In a series of VASP calculations with r2SCAN+rVV10, the mean nearest-neighbour distance and density were determined for 10 crystals that contain germanium, and the table summarizes the outcome.

```
crystal     structure  mean nearest-neighbour distance (Å)  density (g/cm³)
Ge2OF2           C2/m                                 1.91              4.3
ScGe2BiS5         R3m                                 2.56              4.5
GeSnTe4         P-3m1                                 2.96              6.7
GaGe2BiSe5       P3m1                                 2.66              6.2
SiGe              R3m                                 2.39              3.9
ScGe2BiTe5        R3m                                 2.89              6.3
MgGeSn2N4          C2                                 2.01              5.6
Ge4Te2SeS          Pm                                 2.59              5.4
GeSnSe2        P4/mmm                                 2.90              6.0
GeTe         wurtzite                                 2.78              5.0
```

Within the table, GeSnTe4 has the highest density, at 6.7 g/cm³, while SiGe has the lowest, at 3.9 g/cm³. Crystals with a higher density tend to have a larger mean nearest-neighbour distance as well, although the trend is not strict. Not all crystals follow the trend, as MgGeSn2N4 and ScGe2BiS5 show. The density is higher for MgGeSn2N4 (5.6 g/cm³ versus 4.5 g/cm³), but the mean nearest-neighbour distance of MgGeSn2N4, 2.01 Å, is smaller than that of ScGe2BiS5, 2.56 Å. If only the 3 crystals that contain tin are considered, the average density is 6.1 g/cm³, whereas the other crystals give an average of 5.1 g/cm³.